## Crystals of three elements: calculated elastic constant C12, band gap and elastic constant C11

This entry collects elastic constant C12, band gap and elastic constant C11 for 6 crystals of three elements. The values come from PBE+D3(BJ) calculations carried out in the unnamed code.

| crystal | structure | C12 (GPa) | band gap (eV) | C11 (GPa) |
|---|---|---|---|---|
| WTeSe | P-6m2 | 29.63 | 0.726 | 173.66 |
| TiSiS4 | P-4m2 | −1.99 | 0.712 | 121.94 |
| ZrHf3Se8 | P-3m1 | 23.17 | 0.182 | 118.80 |
| Ti2CS2 | I4/mmm | 87.26 | 0.000 | 296.38 |
| ZrTeSe | P3m1 | 16.52 | 0.000 | 82.56 |
| TiSeS | P3m1 | 26.53 | 0.000 | 125.13 |

In this table there is no clear relation between the elastic constant C12 and the band gap.